The density, volume per atom and formation energy of crystals that contain phosphorus

Each row of the table is one of 15 crystals that contain phosphorus, with its density, volume per atom and formation energy as obtained from PBE calculations in VASP 6.6.1.

```
crystal             density (g/cm³)  volume per atom (Å³)  formation energy (eV/atom)
Ge3P4 (P6_3/m)                3.368                 24.08                        0.24
BeGa2P2S (P-6m2)              3.440                 19.51                       -0.02
Zn3Sb2P4 (P-43m)              4.289                 24.25                        0.18
K2Ta2P3Cl3 (Amm2)             4.560                 23.28                       -0.52
Al3In5P4N4 (P3m1)             4.594                 18.86                       -0.15
CdSnP2 (I-42d)                4.643                 26.20                       -0.11
In6AsP5 (Pmm2)                4.719                 26.94                       -0.23
Na2Ta2P3Cl3 (Amm2)            4.841                 20.82                       -0.53
In7Sb3As3P (Imm2)             5.282                 31.99                       -0.16
Ga2Ni6P (P-62m)               8.156                 11.82                       -0.41
GaNi6SnP (P-6)                8.343                 12.64                       -0.35
TaNbP2 (C2/m)                 8.395                 16.61                       -0.57
Hf4Ni3P8 (P-4m2)              8.439                 14.93                       -0.91
Ta4Nb4As3P5 (Pm)              9.238                 16.57                       -0.85
Pt2P (P4/nmm)                14.749                 15.80                       -0.12
```

In this table, a higher density mostly goes along with a lower formation energy. One exception is Pt2P compared with Na2Ta2P3Cl3: its density is higher, 14.749 g/cm³ against 4.841 g/cm³, but its formation energy of -0.12 eV/atom is higher than the -0.53 eV/atom of Na2Ta2P3Cl3.

A further exception concerns In7Sb3As3P and K2Ta2P3Cl3. In7Sb3As3P has the higher density of the two (5.282 g/cm³ against 4.560 g/cm³), yet its formation energy of -0.16 eV/atom is higher than the -0.52 eV/atom of K2Ta2P3Cl3. The density ranges from 3.368 g/cm³ for Ge3P4 to 14.749 g/cm³ for Pt2P. The densities here are likely slightly too low, since PBE usually gives volumes slightly larger than measured.